Maximum zone-centre phonon frequency without LO shift and band gap for crystals that contain oxygen

Calculated values of maximum zone-centre phonon frequency without LO shift and band gap for 12 crystals that contain oxygen follow. Method: HSE06. Program: the unnamed code. Unlike the other columns, the mean atomic mass comes from the formula alone.

| crystal | structure | mean atomic mass (u) | max. phonon at Γ, no LO shift (cm⁻¹) | band gap (eV) |
|---|---|---|---|---|
| SiO2 | Pa-3 | 20.0 | 843 | 6.643 |
| ScGaO3 | R-3c | 32.5 | 718 | 5.670 |
| KNbO3 | P4mm | 36.0 | 663 | 2.954 |
| LuScNb2O8 | I-4m2 | 44.5 | 954 | 5.300 |
| SrMoTeO6 | P312 | 45.2 | 727 | 1.788 |
| La2ScInO6 | R-3 | 53.4 | 680 | 6.015 |
| Ba2TaAlO6 | Fm-3m | 57.9 | 798 | 5.232 |
| Ba2GeO4 | I4/mmm | 58.8 | 547 | 4.207 |
| BaSnO3 | cubic perovskite | 60.8 | 621 | 2.607 |
| BaSrPb2O6 | Imm2 | 73.5 | 651 | 0.874 |
| Y4O | Pm-3m | 74.3 | 234 | 0.000 |
| SnPb3O4 | I4mm | 100.5 | 507 | 1.958 |

Maximum zone-centre phonon frequency without LO shift and mean atomic mass tend to run opposite ways: a higher maximum zone-centre phonon frequency without LO shift mostly means a lower mean atomic mass. The tendency fails for Ba2TaAlO6 compared with KNbO3: maximum zone-centre phonon frequency without LO shift 798 cm⁻¹ against 663 cm⁻¹, yet mean atomic mass 57.9 u against 36.0 u, so its mean atomic mass is higher despite its higher maximum zone-centre phonon frequency without LO shift. Of these crystals, LuScNb2O8 has the highest maximum zone-centre phonon frequency without LO shift, at 954 cm⁻¹, and Y4O the lowest maximum zone-centre phonon frequency without LO shift, at 234 cm⁻¹.